**Density of states near the Fermi level and work function of films with (110) faces: calculated values**

The table lists the density of states near the Fermi level and work function of 19 films with (110) faces, which I calculated with optB88-vdW in CP2K. The calculations start from structures previously relaxed with r2SCAN.

```
crystal        crystal structure    film  DOS within 0.2 eV of the Fermi level (states/eV per atom)  work function (eV)
TiNbC2(110)               P4/mmm   6.6 Å                                                        0.2                 4.0
TiRu2Si(110)             Heusler  14.7 Å                                                        0.3                 4.6
HfTiCN(110)               P4/mmm   6.6 Å                                                        0.3                 3.3
TaAl5Rh4(110)             P4/mmm   8.3 Å                                                        0.5                 4.9
WP2(110)                    C2/m   8.7 Å                                                        0.5                 5.1
MgIr2Si(110)             Heusler   6.3 Å                                                        0.5                 4.7
SrPd2BiP(110)               I4mm   4.4 Å                                                        0.5                 3.8
ZrTiN2(110)               P4/mmm   4.4 Å                                                        0.6                 2.8
TiSi2(110)                  Fddd   8.2 Å                                                        0.6                 4.2
LaIrP(110)                I4_1md   4.4 Å                                                        0.6                 3.1
In2Ir(110)          antifluorite   4.5 Å                                                        0.6                 4.5
Al2RhIr(110)              P4/mmm   4.2 Å                                                        0.7                 5.2
NbO(110)                   Pm-3m   3.9 Å                                                        0.8                 3.4
WMo2(110)                 I4/mmm   6.7 Å                                                        1.0                 5.1
La2GaIn(110)              P4/mmm   8.0 Å                                                        1.1                 3.6
Nb8In(110)                I4/mmm  20.8 Å                                                        1.1                 4.8
Ir(110)                      fcc  16.3 Å                                                        1.2                 5.3
NbRh(110)                 P4/mmm   8.0 Å                                                        1.2                 4.6
V2In(110)                 I4/mmm   6.7 Å                                                        1.3                 4.6
```

The work function and the density of states near the Fermi level do not appear to be related in any clear way here. Taking the 3 crystals that contain rhodium separately, I get a mean work function of 4.9 eV. The other crystals average 4.2 eV.

The work function hardly separates Al2RhIr(110) (5.2 eV) from Ir(110) (5.3 eV), but the density of states near the Fermi level does, at 0.7 states/eV per atom and 1.2 states/eV per atom. The work function ranges from 2.8 eV for ZrTiN2(110) to 5.3 eV for Ir(110).